The table below lists the maximum shift of a host atom, defect formation energy, gap between filled and empty levels and outward shift of the neighbours of 10 point defects in crystals that contain sulfur. All values were calculated with PBE+D3(BJ) in VASP 6.6.1.

```
crystal      crystal structure                                            defect  max. shift of a host atom (Å)  defect formation energy (eV)  gap between filled and empty levels (eV)  mean outward shift of neighbours (Å)
Sn4SeS7                     Pm  Sn-on-S antisite (site 5 of 7), cell of 24 atoms                           0.60                          1.54                                      0.00                                   0.0
WMoTe2S2                  P3m1        Mo vacancy (next to 6 S), cell of 35 atoms                           0.38                          5.90                                      0.00                                   0.2
Hf2Sn2Se5S3                 Pm        Se vacancy (site 4 of 5), cell of 23 atoms                           0.39                          1.92                                      0.00                                   0.1
Sb2TeSeS                   R3m                Sb-on-S antisite, cell of 35 atoms                           0.12                          0.90                                      0.00                                   0.0
W3MoS8                    Imm2   S-on-W antisite (site 2 of 2), cell of 24 atoms                           0.06                          5.73                                      0.00                                   0.0
BiSb3Te5S                   Cm        Te vacancy (site 2 of 5), cell of 29 atoms                           0.20                          1.59                                      0.15                                  -0.2
TiSn2Se5S                 P3m1  S-on-Se antisite (site 4 of 5), cell of 36 atoms                           0.05                         -0.36                                      0.02                                   0.0
W4SeS7                    P3m1         S vacancy (site 5 of 7), cell of 47 atoms                           0.05                          3.53                                      0.45                                   0.0
ZrHfSeS3                  P3m1  Se-on-S antisite (site 3 of 3), cell of 24 atoms                           0.04                          0.54                                      0.44                                   0.0
WMoTeS3                   Imm2  W-on-Mo antisite (site 2 of 2), cell of 24 atoms                           0.01                          0.16                                      0.20                                   0.0
```

If only the 3 crystals that contain tin are taken, the mean gap between filled and empty levels is 0.01 eV. For the crystals that remain it is 0.18 eV. As a rule, where the maximum shift of a host atom is larger, the gap between filled and empty levels is smaller. Compare the Te vacancy in BiSb3Te5S with the S-on-W antisite in W3MoS8: although the Te vacancy in BiSb3Te5S has the larger maximum shift of a host atom, 0.20 Å as opposed to 0.06 Å, its gap between filled and empty levels (0.15 eV) is larger than that of the S-on-W antisite in W3MoS8 (0.00 eV). Likewise, the maximum shift of a host atom of the S vacancy in W4SeS7 is larger than that of the W-on-Mo antisite in WMoTeS3, with 0.05 Å against 0.01 Å, while the gap between filled and empty levels of the S vacancy in W4SeS7 is larger, at 0.45 eV against 0.20 eV. Each defect is taken as neutral, and any atom added or removed is exchanged with the pure element.